**A table of formation energy, mean nearest-neighbour distance and density for crystals that contain germanium**

The table lists formation energy, mean nearest-neighbour distance and density for 9 crystals that contain germanium. All values were obtained from PET-MAD-S 1.6 calculations in UPET.

\begin{tabular}{lrrrr}
\hline
crystal & structure & formation energy (eV/atom) & mean nearest-neighbour distance (Å) & density (g/cm³) \\
\hline
Si3GeC2 & Cm & 0.127 & 1.98 & 3.829 \\
Si2GeC & Pmn2\_1 & 0.157 & 2.02 & 3.965 \\
ZrTiSiGe & Pmmm & -0.507 & 2.69 & 5.853 \\
Ge3Sn3P6N2 & P-6 & 0.058 & 2.14 & 4.050 \\
CaGeN2 & R-3m & -0.337 & 1.88 & 3.281 \\
Ge2SiN4 & R3m & -0.395 & 1.86 & 5.852 \\
TaWMo2Si4Ge4 & Imm2 & -0.175 & 2.65 & 9.230 \\
TaW2SiGe5 & Cm & 0.000 & 2.68 & 11.493 \\
Cu2GeBiP & P4mm & 0.178 & 2.54 & 7.332 \\
\hline
\end{tabular}

Mean nearest-neighbour distances range from 1.86 Å for Ge2SiN4 to 2.69 Å for ZrTiSiGe. Where the mean nearest-neighbour distance is larger, the density is usually higher too. An exception is Si3GeC2, whose mean nearest-neighbour distance of 1.98 Å exceeds that of Ge2SiN4 (1.86 Å), yet whose density (3.829 g/cm³) is lower than that of Ge2SiN4 (5.852 g/cm³). Likewise, ZrTiSiGe shows a larger mean nearest-neighbour distance than TaWMo2Si4Ge4 (2.69 Å versus 2.65 Å), while its density (5.853 g/cm³) is lower than that of TaWMo2Si4Ge4 (9.230 g/cm³). ZrTiSiGe and TaW2SiGe5 have nearly equal mean nearest-neighbour distances (2.69 Å and 2.68 Å) but clearly different densities (5.853 g/cm³ and 11.493 g/cm³).

These results do not establish that every crystal listed can be made, and some are known only from calculations.